This memo reports lattice parameter c, longitudinal speed of sound and band gap for 10 crystals of space group Pnnm. All values come from r2SCAN calculations in VASP 6.6.1.

```
crystal   c (Å)  longitudinal speed of sound (km/s)  band gap (eV)
InS      3.9615                                3.36            1.8
FeS2     3.3800                                8.28            1.3
InSe     4.1398                                2.90            1.2
FeSe2    3.5830                                6.03            0.8
FeP2     2.7163                                8.97            0.7
RuP2     2.8969                                8.09            0.6
RuAs2    3.0014                                6.27            0.6
RuSb2    3.2137                                5.25            0.2
PtGe2    2.9560                                4.43            0.0
RuBi2    3.3382                                3.97            0.0
```

The longitudinal speed of sound and the lattice parameter c mostly move in opposite directions across the table. One exception is FeS2 compared with PtGe2. Its longitudinal speed of sound is higher (8.28 km/s against 4.43 km/s), while its lattice parameter c is larger (3.3800 Å against 2.9560 Å).